## How crystals that contain antimony differ in mean nearest-neighbour distance and density

For 13 crystals that contain antimony, the mean nearest-neighbour distance and density shown below come from calculations with r2SCAN, run in VASP. Mean atomic mass comes straight from the formula rather than from the calculations.

| crystal | mean nearest-neighbour distance (Å) | mean atomic mass (u) | density (g/cm³) |
|---|---|---|---|
| Bi2SbTe2S (P-3m1) | 3.0688 | 138 | 7.7 |
| SrHfSb2Te2 (P4mm) | 3.0707 | 127 | 7.4 |
| GaIn5Sb6 (C2/m) | 2.9622 | 115 | 6.9 |
| In5Sb2As3 (I-4m2) | 2.7117 | 104 | 5.6 |
| AlGa2In2Sb5 (I-4m2) | 2.7081 | 100 | 5.3 |
| LiLaCdSb2 (Pmmm) | 3.0296 | 100 | 6.3 |
| In5Sb2P3 (Cm) | 2.6139 | 91 | 5.2 |
| GaBSb2 (P-4m2) | 2.4200 | 81 | 5.8 |
| LiCdSb (P6_3mc) | 2.8768 | 80 | 5.4 |
| Al2InBSb2As2 (Amm2) | 2.4022 | 72 | 4.8 |
| AlSbAsN (R3m) | 2.1696 | 59 | 4.8 |
| Al2GaSbP2 (Imm2) | 2.4336 | 51 | 3.7 |
| BSbN2 (P-4m2) | 1.7881 | 40 | 6.4 |

Where the mean nearest-neighbour distance is larger, the mean atomic mass is mostly higher too. Not every pair fits. With a mean nearest-neighbour distance of 2.8768 Å, LiCdSb is ahead of AlGa2In2Sb5 at 2.7081 Å, but its mean atomic mass of 80 u is lower than the 100 u of AlGa2In2Sb5. Al2GaSbP2 and Al2InBSb2As2 break the pattern too: Al2GaSbP2 has the larger mean nearest-neighbour distance of the two (2.4336 Å against 2.4022 Å), yet its mean atomic mass of 51 u is lower than the 72 u of Al2InBSb2As2. SrHfSb2Te2 tops the list for mean nearest-neighbour distance with 3.0707 Å, while BSbN2 comes last with 1.7881 Å.